For 13 crystals that contain titanium, the minimum direct gap and volume per atom were calculated with r2SCAN+D3(BJ), using the unnamed code, and are given below. No calculation was needed for the mean atomic mass, which followed from the formula.

| crystal | structure | minimum direct gap (eV) | volume per atom (Å³) | mean atomic mass (u) |
|---|---|---|---|---|
| Hf3TiO8 | Pmm2 | 3.3 | 10.74 | 59 |
| LaTi2AuO6 | P4/mmm | 2.2 | 11.66 | 53 |
| HfTiS6 | Pm | 0.9 | 19.44 | 52 |
| ZrTiP2Cl2 | Pm | 1.8 | 22.08 | 45 |
| LaTi2AgO6 | P4/mmm | 2.6 | 11.61 | 44 |
| CdTiO3 | R3c | 3.1 | 11.17 | 42 |
| SrTiO3 | cubic perovskite | 2.6 | 11.82 | 37 |
| SrTiO3 | R3c | 2.5 | 11.83 | 37 |
| NaLaTi2O6 | P4/mmm | 2.6 | 11.57 | 35 |
| ZrTiO4 | I-4m2 | 2.9 | 12.78 | 34 |
| Ti3SnO8 | Immm | 2.2 | 10.75 | 33 |
| TiGeO4 | Cmmm | 1.7 | 9.81 | 31 |
| TiZnF6 | R-3 | 4.6 | 12.42 | 28 |

No crystal in the table had a volume per atom above that of ZrTiP2Cl2, which was 22.08 Å³, or below that of TiGeO4, which was 9.81 Å³. Within this table, no clear connection was found between the volume per atom of a crystal and its minimum direct gap. The 10 crystals that contain oxygen had a mean volume per atom of 11.37 Å³, the others one of 17.98 Å³.